Listed below are 8 crystals of the NiAs type with their basal-plane phonon-limited resistivity at 300 K, lattice parameter a, c-axis product of resistivity and mean free path and c-axis Drude plasma energy, as obtained from r2SCAN calculations in the unnamed code.

```
crystal  basal-plane phonon-limited resistivity at 300 K (μΩ cm)  a (Å)  c-axis product of resistivity and mean free path (×10⁻¹⁶ Ω m²)  c-axis Drude plasma energy (eV)
ZnCu                                                           4   2.64                                                             7.7                            9.445
NiSn                                                           5   3.95                                                            14.2                            5.436
PtSn                                                           6   4.14                                                            16.2                            5.877
PdSn                                                          10   4.09                                                            13.5                            6.037
NbN                                                           20   2.97                                                            20.0                            3.464
NiSe                                                          39   3.65                                                             6.3                            6.032
NbC                                                           57   3.11                                                             5.3                            7.390
ScTe                                                          63   4.14                                                            12.7                            3.894
```

Crystals with a higher c-axis Drude plasma energy tend to have a smaller c-axis product of resistivity and mean free path. The tendency does not hold in every case. Compare PtSn and ScTe: the former has the higher c-axis Drude plasma energy (5.877 eV against 3.894 eV), but its c-axis product of resistivity and mean free path is larger (16.2 ×10⁻¹⁶ Ω m² against 12.7 ×10⁻¹⁶ Ω m²).